The 7 crystals of four elements in the table are listed with their mean nearest-neighbour distance and density of states near the Fermi level. These were obtained from calculations with r2SCAN+D3(BJ)-ATM in the unnamed code.

<table>
<tr><th>crystal</th><th>structure</th><th>mean nearest-neighbour distance (Å)</th><th>DOS within 0.2 eV of the Fermi level (states/eV per atom)</th></tr>
<tr><td>ZrTi2Ta2Si5</td><td>R3m</td><td>2.5576</td><td>0.5</td></tr>
<tr><td>HfTi2Ta2Si5</td><td>R3m</td><td>2.5543</td><td>0.5</td></tr>
<tr><td>TaWTeS3</td><td>P3m1</td><td>2.4922</td><td>0.4</td></tr>
<tr><td>TaReTeS3</td><td>P3m1</td><td>2.4780</td><td>0.7</td></tr>
<tr><td>HfWCN</td><td>P3m1</td><td>2.2088</td><td>0.4</td></tr>
<tr><td>HfMoCN</td><td>P3m1</td><td>2.2075</td><td>0.4</td></tr>
<tr><td>Si2GeSnC2</td><td>P3m1</td><td>1.9865</td><td>0.1</td></tr>
</table>

The mean nearest-neighbour distance and the density of states near the Fermi level tend to rise together. An exception: ZrTi2Ta2Si5, with a larger mean nearest-neighbour distance than TaReTeS3 (2.5576 Å against 2.4780 Å), has a density of states near the Fermi level of 0.5 states/eV per atom, which is lower than the 0.7 states/eV per atom of TaReTeS3. Compare TaWTeS3 and TaReTeS3: mean nearest-neighbour distance 2.4922 Å and 2.4780 Å, density of states near the Fermi level 0.4 states/eV per atom and 0.7 states/eV per atom. The first pair is close, the second is not. The mean nearest-neighbour distance ranges from 1.9865 Å for Si2GeSnC2 to 2.5576 Å for ZrTi2Ta2Si5.